Table of point defects in crystals that contain indium with outward shift of the neighbours, defect formation energy, maximum gap near the Fermi level and maximum atomic spin moment

The following table holds calculated outward shift of the neighbours, defect formation energy, maximum gap near the Fermi level and maximum atomic spin moment for 6 point defects in crystals that contain indium. The unnamed code was used with PBEsol for all of them.

| crystal | crystal structure | defect | mean outward shift of neighbours (Å) | defect formation energy (eV) | max. gap near the Fermi level (eV) | max. spin moment of an atom (μB) |
|---|---|---|---|---|---|---|
| GaInCu2O4 | C2/m | Ga vacancy, cell of 31 atoms | 0.32 | 5.697 | 1.01 | 0.2 |
| Sc2AlInO6 | R3 | Al vacancy, cell of 39 atoms | 0.25 | 12.504 | 3.68 | 0.3 |
| GaInO3 | Cm | In vacancy (6-fold site), cell of 29 atoms | 0.21 | 8.732 | 0.62 | 0.5 |
| Al2GaInN4 | Cm | Ga vacancy (site 2 of 2), cell of 31 atoms | 0.21 | 7.497 | 0.80 | 0.5 |
| ScInCu2O4 | P-3m1 | In vacancy, −1% biaxial strain in the (0001) plane, cell of 31 atoms | 0.16 | 5.874 | 1.56 | 0.2 |
| MgIn2O4 | spinel | Mg vacancy, cell of 27 atoms | 0.16 | 9.034 | 1.90 | 0.4 |

3 crystals in the table contain gallium. Their mean outward shift of the neighbours is 0.25 Å. The mean for the others is 0.19 Å. In this table the maximum atomic spin moment and the outward shift of the neighbours show no clear relation. All defects here carry no charge. The atoms that are added or removed are exchanged with the pure elements.